This table covers 8 point defects in crystals that contain strontium. Its columns give the maximum shift of a host atom and defect formation energy, computed with SevenNet-l3i5+D3(BJ) using SevenNet 0.13.0.

```
crystal          crystal structure                                       defect  max. shift of a host atom (Å)  defect formation energy (eV)
Sr2SnS4                       Ama2    S vacancy (3-fold site), cell of 27 atoms                          0.376                          1.73
Ba3Sr2Ta2Nb2O15               P3m1            Nb interstitial, cell of 25 atoms                          0.362                          2.29
SrC2                        I4/mmm             H interstitial, cell of 25 atoms                          0.316                         -0.24
BaSrPI                         R3m                 Ba vacancy, cell of 27 atoms                          0.190                          3.61
SrCaAu4O8                      I-4    O vacancy (site 1 of 2), cell of 27 atoms                          0.174                          1.83
SrTiO3            cubic perovskite                 Sr vacancy, cell of 39 atoms                          0.079                          8.84
SrInSn                    P6_3/mmc  Sr vacancy (next to 6 Sn), cell of 35 atoms                          0.067                          2.51
SrF2                      fluorite                  F vacancy, cell of 23 atoms                          0.060                          6.60
```

The Sr vacancy in SrTiO3 has the highest defect formation energy here, 8.84 eV. The H interstitial in SrC2 has the lowest, -0.24 eV. Now compare the maximum shift of a host atom with the defect formation energy. Crystals whose maximum shift of a host atom is larger mostly have a lower defect formation energy. This is a tendency, not a strict rule. Compare the S vacancy in Sr2SnS4 with the H interstitial in SrC2. The maximum shift of a host atom is 0.376 Å for the S vacancy in Sr2SnS4 and 0.316 Å for the H interstitial in SrC2. The defect formation energy is 1.73 eV for the S vacancy in Sr2SnS4 and -0.24 eV for the H interstitial in SrC2. So here the trend breaks, since the defect formation energy of the S vacancy in Sr2SnS4 is higher.